For this exercise we take 8 point defects in crystals that contain phosphorus and tabulate their maximum gap near the Fermi level and change in volume per atom. Every value was calculated with r2SCAN, using VASP 6.6.1.

```
crystal      crystal structure                      defect  max. gap near the Fermi level (eV)  change in volume (%)
BaMg2P2                  P-3m1  Cu-doped, cell of 30 atoms                                 1.2                -1.456
Al3InSb2AsP               Pmm2   S-doped, cell of 32 atoms                                 0.7                -0.327
GaAlP2                    P3m1   S-doped, cell of 36 atoms                                 1.8                 0.190
Al4PN3                      Pm   O-doped, cell of 32 atoms                                 0.6                 0.507
Ga3InAs2P2                 R3m  Ge-doped, cell of 32 atoms                                 0.7                 0.581
Al2AsP                      Cm                    5.56% Cd                                 1.6                 1.089
AlP                zinc blende                    6.25% Br                                 1.4                 1.181
Al3P2N                    P3m1  Ge-doped, cell of 24 atoms                                 0.3                 8.521
```

Looking down the change in volume per atom column, the values run from -1.456 % for Cu-doped BaMg2P2 up to 8.521 % for Ge-doped Al3P2N. In this table there is no clear relation between the maximum gap near the Fermi level and the change in volume per atom.